# Crystals of space group P-4m2 and their calculated densities of states near the Fermi level

Table 1 gives calculated values of densities of states near the Fermi level for 11 crystals of space group P-4m2. The calculations used PBEsol and were run in SIESTA. The crystal structures were relaxed beforehand with r2SCAN. The mean atomic mass requires no calculation beyond the formula of each crystal.

| crystal | mean atomic mass (u) | DOS within 0.2 eV of the Fermi level (states/eV per atom) |
|---|---|---|
| Co3Ni3PtW | 91 | 1.13 |
| Fe3Co3Pt2 | 92 | 1.00 |
| Fe3Ni3Pt2 | 92 | 0.93 |
| Fe3Pd3Pt2 | 110 | 0.89 |
| Ca3Hf3Cd2C2 | 90 | 0.88 |
| Li3MgTl4 | 108 | 0.42 |
| Li3MgAl4 | 19 | 0.40 |
| Li3MgIn4 | 63 | 0.38 |
| Li3MgGa4 | 41 | 0.35 |
| Li3MgCd4 | 62 | 0.27 |
| Si7C | 26 | 0.05 |

Co3Ni3PtW shows the highest density of states near the Fermi level in the table, with 1.13 states/eV per atom. Si7C lies at the other end, with 0.05 states/eV per atom. The data show a tendency for the mean atomic mass and the density of states near the Fermi level to move together. A crystal with a higher mean atomic mass mostly has a higher density of states near the Fermi level. One exception concerns Fe3Pd3Pt2 and Co3Ni3PtW. Of the two, Fe3Pd3Pt2 has the higher mean atomic mass, at 110 u compared with 91 u. Its density of states near the Fermi level of 0.89 states/eV per atom is nevertheless lower than the 1.13 states/eV per atom found for Co3Ni3PtW.